We calculated the electron affinity, ionisation energy and minimum direct gap of 9 films with (010) faces with HSE06@PBE. The runs were done in GPAW. The table below collects the results. Structural relaxation preceded these calculations and used PBEsol.

| crystal | crystal structure | film | electron affinity (eV) | ionisation energy (eV) | minimum direct gap (eV) |
|---|---|---|---|---|---|
| BaCSNCl(010) | P2_1/m | 11.4 Å | 1.1 | 6.3 | 5.23 |
| LiBeBO3(010) | P-1 | 7.9 Å | 1.2 | 7.5 | 6.40 |
| Li4TaAlO6(010) | Amm2 | 5.2 Å | 1.3 | 6.4 | 5.30 |
| SrSnO2(010) | P2_1/m | 8.9 Å | 1.7 | 4.6 | 3.10 |
| Ta2O5(010) | Cmmm | 6.5 Å | 3.0 | 6.8 | 4.83 |
| BiF3(010) | Pnma | 7.2 Å | 3.5 | 9.4 | 5.97 |
| AlIn2P3(010) | Imm2 | 12.2 Å | 3.8 | 5.7 | 2.30 |
| GaInAsP(010) | Pm | 18.3 Å | 3.8 | 5.4 | 1.61 |
| Cd2SnO4(010) | Pbam | 14.9 Å | 5.2 | 7.1 | 1.90 |

A larger electron affinity usually goes with a smaller minimum direct gap in this set. BiF3(010) and BaCSNCl(010) form an exception. BiF3(010) leads in electron affinity, with 3.5 eV against 1.1 eV. Its minimum direct gap is larger nonetheless, with 5.97 eV against 5.23 eV.